# Computed band gaps for crystals of space group P2_1/m

Using r2SCAN+rVV10 in VASP 6.6.1, we computed the band gaps of 17 crystals of space group P2_1/m. The table summarizes what came out. Before these calculations, all structures had been relaxed with rev-vdW-DF2. Do not count the mean atomic mass among the computed results. It is fixed by the formula.

```
crystal    band gap (eV)  mean atomic mass (u)
MoSe2              0.000                    85
TiSnTeSe3          0.000                    89
MoTe2              0.000                   117
ZrTiTeSe3          0.000                    84
TiMoTeSe3          0.000                    85
HfTiTeSe3          0.000                    98
SnPbO2             0.749                    89
Mo2Te3Se           0.757                   109
Sn2PbO3            0.789                    82
Ge2SeS             1.109                    64
CrWO6              1.188                    41
Pb3TeO6            1.422                    85
WMoO6              1.424                    47
MoO3               2.058                    36
Pb3SeO6            2.435                    80
Pb3SO6             3.161                    75
PbSeO3             3.285                    67
```

For Pb3SO6 3.161 eV, Pb3SeO6 2.435 eV, Pb3TeO6 1.422 eV, where only one element changes down a group of the periodic table, the band gap decreases throughout. In most rows, a larger band gap is paired with a lower mean atomic mass. Treat this as a tendency, not a rule. Mo2Te3Se and MoSe2 go against this tendency. The band gap of Mo2Te3Se (0.757 eV) is larger than that of MoSe2 (0.000 eV), yet its mean atomic mass (109 u) is higher than the mean atomic mass of MoSe2 (85 u). A second exception is Pb3SeO6, which has a larger band gap than CrWO6 (2.435 eV against 1.188 eV), yet its mean atomic mass is higher than that of CrWO6 (80 u against 41 u). The 9 crystals that contain oxygen have a mean band gap of 1.835 eV. The others average 0.233 eV.